Collected here are 11 sheets that contain tungsten together with their mean nearest-neighbour distance and density of states near the Fermi level, as calculated in VASP with PBE.

| crystal | mean nearest-neighbour distance (Å) | DOS within 0.2 eV of the Fermi level (states/eV per atom) |
|---|---|---|
| ReWTe2S2 | 2.509 | 0.490 |
| WSnSe2S2 | 2.498 | 0.252 |
| ZrWSe4 | 2.595 | 0.498 |
| HfWSe4 | 2.593 | 0.520 |
| TiWSe4 | 2.553 | 0.515 |
| VWTeSe3 | 2.556 | 0.438 |
| ReWMo2Se8 | 2.528 | 0.405 |
| TaNbWS6 | 2.450 | 0.331 |
| WMoTe4 | 2.737 | 0.171 |
| VW2SeS5 | 2.401 | 0.356 |
| WBrN | 2.257 | 0.552 |

Among these crystals, WBrN has the smallest mean nearest-neighbour distance, 2.257 Å, and WMoTe4 the largest, 2.737 Å. Sorting the crystals by density of states near the Fermi level leaves their mean nearest-neighbour distance without any recognisable pattern.